This table gives calculated values of effective hole mass and effective electron mass for 10 crystals that contain yttrium. The calculations were done with mBJ in VASP. These calculations start from crystal structures that had been relaxed with another method, namely PBEsol. The mean atomic mass is included for comparison. It follows from the formula rather than from the calculations.

```
crystal            mean atomic mass (u)  hole mass (mₑ)  electron mass (mₑ)
KYSO (P2/m)                        44.0            0.78                0.67
Y2AlGaO6 (P-6m2)                   37.1            1.47                0.59
YAl5N6 (P2/m)                      25.7            0.63                0.53
YSc3InN5 (Cm)                      40.9            0.72                0.47
YScAl4N6 (Pm)                      27.2            0.56                0.45
YSc5GaN7 (Cm)                      34.4            0.53                0.39
YSc2AlN4 (I4/mmm)                  32.7            0.45                0.39
YSc3InN5 (I4mm)                    40.9            0.43                0.38
YSc2AlN4 (P2/m)                    32.7            0.42                0.36
YSc4AlN6 (Pm)                      31.6            0.44                0.35
```

The largest effective electron mass in this table is that of KYSO, 0.67 mₑ, while the smallest is that of YSc4AlN6, 0.35 mₑ. As a rule, crystals with a larger effective electron mass also have a larger effective hole mass, though there are exceptions.

Compare KYSO with Y2AlGaO6. Although KYSO has the larger effective electron mass of the two (0.67 mₑ and 0.59 mₑ), its effective hole mass of 0.78 mₑ is smaller than the 1.47 mₑ of Y2AlGaO6. Averaged over the 7 crystals that contain scandium, the effective electron mass is 0.40 mₑ, compared with 0.60 mₑ for the remaining crystals.